### Calculated volume per atom and density of crystals of space group P-6m2

This page collects volume per atom and density for 14 crystals of space group P-6m2. All values come from rVV10 calculations in the unnamed plane-wave code.

\begin{tabular}{lrr}
\hline
crystal & volume per atom (Å³) & density (g/cm³) \\
\hline
B5SbN6 & 12.24 & 2.9 \\
Al2BrN & 20.75 & 3.0 \\
B3SbN4 & 11.65 & 3.7 \\
MgSnSe2 & 32.99 & 3.8 \\
Ga2BrN & 21.85 & 4.4 \\
In2BrN & 26.61 & 5.0 \\
HfMoS4 & 20.45 & 5.4 \\
ZrVTe2S2 & 22.98 & 5.6 \\
V3MoSe8 & 21.14 & 5.8 \\
HgPbS2 & 33.00 & 5.9 \\
WMoP2Cl2 & 18.50 & 6.2 \\
PtMoTe4 & 27.01 & 8.2 \\
TaWSe4 & 22.15 & 8.5 \\
ReBrN & 14.86 & 10.4 \\
\hline
\end{tabular}

We find no clear link between density and volume per atom in these data. Mean atomic mass over volume per atom gives the density. In units of u and Å³, the factor 1.6605 turns this ratio into g/cm³.